### Computed lattice parameter a and formation energy for a set of crystals of space group I4_1/a

Each row gives the lattice parameter a and formation energy of one of 10 crystals of space group I4_1/a, as calculated with PW91 in SIESTA 5.4.2.

| crystal | a (Å) | formation energy (eV/atom) |
|---|---|---|
| ZrTiO4 | 5.00 | −3.4475 |
| YVO4 | 5.06 | −3.1182 |
| LuVO4 | 5.01 | −3.0506 |
| HfSnO4 | 5.14 | −2.4931 |
| VInO4 | 4.96 | −2.0342 |
| AgTcO4 | 5.32 | −1.2720 |
| SrAu2O4 | 6.26 | −1.2008 |
| CaAu2O4 | 6.06 | −1.1863 |
| BaAu2O4 | 6.50 | −1.1702 |
| Au2PbO4 | 6.31 | −0.5476 |

The tendency is clear but not strict: a higher formation energy usually means a larger lattice parameter a. The tendency fails for VInO4 and YVO4. Although VInO4 has the higher formation energy (−2.0342 eV/atom against −3.1182 eV/atom), its lattice parameter a is smaller (4.96 Å against 5.06 Å).

In the series CaAu2O4 −1.1863 eV/atom, SrAu2O4 −1.2008 eV/atom, BaAu2O4 −1.1702 eV/atom, the formation energy shows no steady trend down the group. The 4 crystals that contain gold have a mean formation energy of −1.0262 eV/atom, the others one of −2.5693 eV/atom. Of all entries, Au2PbO4 has the highest formation energy, at −0.5476 eV/atom, and ZrTiO4 the lowest, at −3.4475 eV/atom.